Here we compare 10 crystals that contain copper by their maximum zone-centre phonon frequency without LO shift, minimum optical phonon frequency and density. Every value comes from an optB88-vdW calculation in VASP.

| crystal | structure | max. phonon at Γ, no LO shift (cm⁻¹) | min. optical phonon at Γ (cm⁻¹) | density (g/cm³) |
|---|---|---|---|---|
| HfAlCu | half-Heusler | 282.60 | 205.5 | 8.33 |
| FeCu3 | Cu3Au type | 240.29 | 149.3 | 8.48 |
| Cu3Pt | Cu3Au type | 221.49 | 128.8 | 12.35 |
| TiCu3 | Cu3Au type | 221.76 | 118.8 | 7.35 |
| Al3NiCu2 | P4/mmm | 329.57 | 109.0 | 5.74 |
| Cu2O | Pn-3m | 625.58 | 74.6 | 5.99 |
| AlCuO2 | P6_3/mmc | 827.54 | 73.6 | 5.01 |
| Cu2S | Pn-3m | 422.30 | −31.8 | 4.34 |
| Cu2Se | Pn-3m | 322.06 | −35.9 | 4.77 |
| Cu2O | antifluorite | 83.35 | −318.1 | 6.94 |

No crystal here has a density above that of Cu3Pt, 12.35 g/cm³, and none falls below that of Cu2S, 4.34 g/cm³. Where the minimum optical phonon frequency is higher, the density tends to be higher too.

With a minimum optical phonon frequency of 73.6 cm⁻¹, AlCuO2 outranks Cu2O (antifluorite) at −318.1 cm⁻¹. Its density, however, comes out lower: 5.01 g/cm³ for AlCuO2 against 6.94 g/cm³ for Cu2O (antifluorite). Compare HfAlCu with Cu3Pt and the rule fails again. The minimum optical phonon frequency is higher for HfAlCu, 205.5 cm⁻¹ rather than 128.8 cm⁻¹. The density, however, is lower for HfAlCu: 8.33 g/cm³, where Cu3Pt has 12.35 g/cm³. In the series Cu2O (Pn-3m) 5.99 g/cm³, Cu2S 4.34 g/cm³, Cu2Se 4.77 g/cm³, only one element changes, moving down a group of the periodic table, yet the density neither rises nor falls all the way. Negative numbers in the phonon column do not describe real vibrations. They represent imaginary frequencies, which reveal that the structure is unstable in this form.